# Computed values: elastic constant C44, bulk modulus and Poisson's ratio of crystals of three elements

Here are 7 crystals of three elements. For each one the table gives the elastic constant C44, bulk modulus and Poisson's ratio. These are calculated values, from CHGNet 0.3.0 runs in the chgnet package.

| crystal | C44 (GPa) | bulk modulus (GPa) | Poisson's ratio |
|---|---|---|---|
| ZnSiN2 (P3m1) | 49.60 | 152 | 0.3558 |
| BaSnO3 (cubic perovskite) | 46.08 | 119 | 0.3044 |
| BaTaO3 (cubic perovskite) | 37.10 | 142 | 0.3550 |
| ZnGeN2 (P3m1) | 25.02 | 115 | 0.3396 |
| ZnSnN2 (P3m1) | 19.01 | 98 | 0.3704 |
| Ga2BAs3 (P3m1) | 15.82 | 79 | 0.4076 |
| Tl2SnF6 (P-3m1) | 7.24 | 20 | 0.3335 |

Here elastic constant C44 and bulk modulus mostly rise together. A higher elastic constant C44 usually comes with a higher bulk modulus. Compare BaSnO3 and BaTaO3. BaSnO3 has the higher elastic constant C44, 46.08 GPa against 37.10 GPa. But its bulk modulus, 119 GPa, is lower than the 142 GPa of BaTaO3. The series ZnSiN2 49.60 GPa, ZnGeN2 25.02 GPa, ZnSnN2 19.01 GPa changes one element at a time, down a single group. The elastic constant C44 drops steadily along it.